Using VASP 6.6.1 with AM05, we obtained the minimum optical phonon frequency and mean nearest-neighbour distance of 11 crystals that contain silicon, listed below.

```json
[
  {"crystal": "TiSiO4 (F-43m)", "min. optical phonon at Γ (cm⁻¹)": 22, "mean nearest-neighbour distance (Å)": 1.66},
  {"crystal": "ZrSiO4 (F-43m)", "min. optical phonon at Γ (cm⁻¹)": 53, "mean nearest-neighbour distance (Å)": 1.68},
  {"crystal": "ZrSiO4 (I4_1/amd)", "min. optical phonon at Γ (cm⁻¹)": 134, "mean nearest-neighbour distance (Å)": 1.72},
  {"crystal": "Sr2SiO4 (I4/mmm)", "min. optical phonon at Γ (cm⁻¹)": 144, "mean nearest-neighbour distance (Å)": 2.03},
  {"crystal": "CoSi2 (fluorite)", "min. optical phonon at Γ (cm⁻¹)": 346, "mean nearest-neighbour distance (Å)": 2.30},
  {"crystal": "SiGe (P-6m2)", "min. optical phonon at Γ (cm⁻¹)": 70, "mean nearest-neighbour distance (Å)": 2.38},
  {"crystal": "Si5Ge3 (Cmm2)", "min. optical phonon at Γ (cm⁻¹)": 87, "mean nearest-neighbour distance (Å)": 2.38},
  {"crystal": "SiGe2 (C2/m)", "min. optical phonon at Γ (cm⁻¹)": 84, "mean nearest-neighbour distance (Å)": 2.39},
  {"crystal": "Si7Sn (P-43m)", "min. optical phonon at Γ (cm⁻¹)": 89, "mean nearest-neighbour distance (Å)": 2.40},
  {"crystal": "SiGe3 (P3m1)", "min. optical phonon at Γ (cm⁻¹)": 45, "mean nearest-neighbour distance (Å)": 2.43},
  {"crystal": "RuSi2 (fluorite)", "min. optical phonon at Γ (cm⁻¹)": 272, "mean nearest-neighbour distance (Å)": 2.44}
]
```

The minimum optical phonon frequency does not follow the mean nearest-neighbour distance in any obvious way here. SiGe3 and RuSi2 are close in mean nearest-neighbour distance (2.43 Å, 2.44 Å) yet far apart in minimum optical phonon frequency (45 cm⁻¹, 272 cm⁻¹).